Table of band gaps for crystals of three elements

The table lists band gaps for 7 crystals of three elements, calculated with PW91 in ABINIT. All structures had been relaxed with PBEsol before these calculations. Mean atomic mass: obtained from the formula, not computed.

| crystal | structure | mean atomic mass (u) | band gap (eV) |
|---|---|---|---|
| Pb2TeSe | R-3m | 155.2 | 0.483 |
| Ni2PdSn | Heusler | 85.6 | 0.000 |
| ZrHfSi2 | Pmmn | 81.5 | 0.000 |
| ZrHfNi6 | P-6m2 | 77.7 | 0.000 |
| K5AgSe3 | P-62m | 60.0 | 1.122 |
| ZrCdO3 | R32 | 50.3 | 2.563 |
| ScInN2 | Pmmn | 46.9 | 1.808 |

Where the mean atomic mass is higher, the band gap is mostly smaller. An exception is Pb2TeSe: its mean atomic mass is higher than that of ZrHfSi2 (155.2 u against 81.5 u), but its band gap is larger (0.483 eV against 0.000 eV).